### Elemental crystals: density of states near the Fermi level and Fermi velocity

With LDA+SOC in Elk, we calculate the density of states near the Fermi level and Fermi velocity of 12 elemental crystals and list them below. The structures come from an earlier relaxation with PBEsol.

```
crystal  structure  DOS within 0.2 eV of the Fermi level (states/eV per atom)  mean Fermi velocity (×10⁵ m/s)
Pr             hcp                                                      6.262                           0.812
Sc             hcp                                                      1.935                           2.445
Ce             hcp                                                      2.839                           2.455
Pd             fcc                                                      2.065                           2.933
Co             fcc                                                      1.172                           3.584
Pt             fcc                                                      1.586                           4.049
Rb             bcc                                                      0.909                           7.174
Na             bcc                                                      0.447                          10.984
Hg          I4/mmm                                                      0.238                          11.345
Au             fcc                                                      0.299                          12.863
Cd          I4/mmm                                                      0.299                          14.305
In             bcc                                                      0.447                          14.847
```

The Fermi velocity and the density of states near the Fermi level mostly move in opposite directions in this table. Compare In and Hg. The Fermi velocity of In is higher, 14.847 ×10⁵ m/s against 11.345 ×10⁵ m/s, but its density of states near the Fermi level is higher: 0.447 states/eV per atom against 0.238 states/eV per atom. The density of states near the Fermi level ranges from 0.238 states/eV per atom for Hg to 6.262 states/eV per atom for Pr.